# Table of crystals that contain hafnium with density and mean nearest-neighbour distance

What follows is a table of 13 crystals that contain hafnium. The density and mean nearest-neighbour distance in it were calculated at the PET-OMat-S level with UPET. Only the mean atomic mass is not a result of the calculations, since it is just the formula weight divided by the number of atoms.

```
crystal             mean atomic mass (u)  density (g/cm³)  mean nearest-neighbour distance (Å)
Zr2HfC (P6_3/mmc)                  93.24            8.373                               2.5424
Hf2VC3 (P-3m1)                     73.99           10.870                               2.2256
HfMo2N3 (P6_3/mmc)                 68.74           10.690                               2.2073
HfTaNbN3 (Imm2)                    82.39           12.201                               2.1972
HfSnO4 (R-3m)                      60.20            8.967                               2.1937
Hf3W3CN5 (P3m1)                    97.42           14.624                               2.1925
Hf2Ta2NbCN4 (Cm)                   87.98           12.836                               2.1789
Zr2HfWO8 (P-4m2)                   56.06            8.346                               2.1121
Zr3HfO8 (Immm)                     48.35            6.182                               2.1040
ZrHf3O8 (Pmm2)                     62.89            9.222                               2.0632
HfTiNbVO8 (Pm)                     41.52            5.889                               1.9866
Hf2TiO6 (C222)                     55.65            3.974                               1.8791
HfB12 (Fm-3m)                      23.71            5.099                               1.7564
```

Of all the entries, HfB12 has the smallest mean nearest-neighbour distance (1.7564 Å), while Zr2HfC has the largest (2.5424 Å). There is a general tendency for the mean atomic mass to be higher when the mean nearest-neighbour distance is larger, but it is a tendency, not a strict rule. For Hf2VC3 and Hf3W3CN5, the mean nearest-neighbour distance is 2.2256 Å and 2.1925 Å, and the mean atomic mass is 73.99 u and 97.42 u. Here the crystal with the larger mean nearest-neighbour distance has the lower mean atomic mass, against the tendency. Compare HfSnO4 and Hf3W3CN5. Their mean nearest-neighbour distance is almost equal, 2.1937 Å and 2.1925 Å, while the mean atomic mass is 60.20 u for HfSnO4 and 97.42 u for Hf3W3CN5. Not every crystal in this list can necessarily be made. Calculations of this kind cannot show that, and some of the entries exist only on paper.